### Calculated mean nearest-neighbour distance and surface energy for films with (100) faces

Calculations with PET-OMat-S in UPET gave the mean nearest-neighbour distance and surface energy of 12 films with (100) faces, which are collected in the table.

```
crystal         crystal structure    film  mean nearest-neighbour distance (Å)  surface energy (J/m²)
GaIn2As2P(100)              I-4m2   4.2 Å                               2.4929                  0.415
Al3In(100)                 I4/mmm  10.5 Å                               2.9646                  0.555
TiO2(100)                  rutile   6.9 Å                               1.8851                  0.732
SrNi2Ge2(100)              I4/mmm  12.4 Å                               2.5116                  0.932
NiSb2(100)                   Pnnm   5.2 Å                               2.4525                  1.043
CeNi2SiGe(100)               I4mm   4.1 Å                               2.3811                  1.285
TaGa3(100)                 I4/mmm   7.6 Å                               2.6980                  1.423
AlNiCu(100)                  I4mm   5.8 Å                               2.4398                  1.890
CoCu2(100)                 I4/mmm   6.1 Å                               2.4193                  1.925
Hf3Ge2(100)                P4/mbm   7.2 Å                               2.6992                  2.072
HfSi(100)                    Pnma  10.2 Å                               2.5731                  2.296
FeNi6(100)                   C2/m   8.2 Å                               2.4336                  2.338
```

Of all entries, FeNi6(100) has the highest surface energy (2.338 J/m²) and GaIn2As2P(100) the lowest (0.415 J/m²). The surface energy does not follow the mean nearest-neighbour distance in any evident way here. NiSb2(100) and CoCu2(100) have nearly the same mean nearest-neighbour distance (2.4525 Å and 2.4193 Å) but clearly different values of surface energy (1.043 J/m² and 1.925 J/m²).